# Table: effective electron mass, effective hole mass and Poisson's ratio of crystals that contain germanium

The table lists effective electron mass, effective hole mass and Poisson's ratio for 11 crystals that contain germanium, calculated with r2SCAN in GPAW. The atomic mass column is taken from the formula and was not calculated.

```
crystal              structure  mean atomic mass (u)  electron mass (mₑ)  hole mass (mₑ)  Poisson's ratio
GeSe2                    I-42d                  76.9                0.72           0.488            0.237
Be2SiGeAs2P2                P1                  41.3                0.31           0.271            0.199
Be2GeSnP4                  I-4                  41.7                0.36           0.252            0.209
Si3Ge                     P3m1                  39.2                0.28           0.212            0.210
MgGeAs2                  I-42d                  61.7                0.11           0.194            0.291
BeGeAs2                  I-42d                  57.9                0.32           0.189            0.202
SiGe                  wurtzite                  50.4                0.28           0.181            0.203
SiGe                     P-6m2                  50.4                0.40           0.181            0.212
CsGeCl3       cubic perovskite                  62.4                0.16           0.086            0.264
Ga2CdGeAs4               I-42m                  78.0                0.03           0.084            0.261
CsGeI3        cubic perovskite                 117.2                0.10           0.051            0.241
```

Crystals with a higher mean atomic mass mostly have a higher Poisson's ratio. Not every pair follows this. For BeGeAs2 the mean atomic mass is 57.9 u, for Si3Ge it is 39.2 u, yet the Poisson's ratio of BeGeAs2, at 0.202, is lower than the 0.210 of Si3Ge. CsGeI3 against MgGeAs2 breaks the tendency too. The mean atomic mass of CsGeI3 is higher (117.2 u vs. 61.7 u), but its Poisson's ratio, 0.241, is lower than the 0.291 of MgGeAs2. The mean Poisson's ratio is 0.206 among the 4 crystals that contain silicon and 0.244 among the rest. The Poisson's ratio ranges from 0.199 for Be2SiGeAs2P2 to 0.291 for MgGeAs2.